The table below gives the defect formation energy and maximum shift of a host atom of 9 silicon vacancies in crystals that contain carbon, all calculated with PBE in GPAW.

\begin{tabular}{lrrrr}
\hline
crystal & crystal structure & defect & defect formation energy (eV) & max. shift of a host atom (Å) \\
\hline
SiC & wurtzite & Si vacancy, cell of 35 atoms & 7.5 & 0.2 \\
SiC7 & P-42m & Si vacancy, −1\% biaxial strain in the (001) plane, cell of 31 atoms & 7.3 & 0.1 \\
Si4SnC5 & P3m1 & Si vacancy (site 4 of 4), cell of 29 atoms & 7.3 & 0.3 \\
Si5SnC6 & P3m1 & Si vacancy (site 1 of 5), cell of 35 atoms & 7.1 & 0.4 \\
SiPbC2 & P-4m2 & Si vacancy, cell of 31 atoms & 7.0 & 0.4 \\
Si4GeSnC4 & P3m1 & Si vacancy (site 3 of 4), cell of 29 atoms & 5.6 & 0.4 \\
SnGeSiC & R3m & Si vacancy, cell of 27 atoms & 2.3 & 0.4 \\
Si3GePb3C5 & P3m1 & Si vacancy (site 3 of 3), cell of 35 atoms & 0.6 & 0.6 \\
Si5Ge2C3 & Cm & Si vacancy (site 5 of 5), cell of 29 atoms & -0.1 & 1.8 \\
\hline
\end{tabular}

The maximum shift of a host atom and the defect formation energy broadly move in opposite directions: where the former is larger, the latter is usually lower. Compared with the Si vacancy in SiC7, the Si vacancy in SiC has the larger maximum shift of a host atom (0.2 Å against 0.1 Å) and yet the higher defect formation energy (7.5 eV against 7.3 eV). A mean maximum shift of a host atom of 0.8 Å is found for the 4 crystals that contain germanium, and one of 0.3 Å for the remainder. The defects considered carry no charge, and their energies assume atoms are exchanged with the pure elements.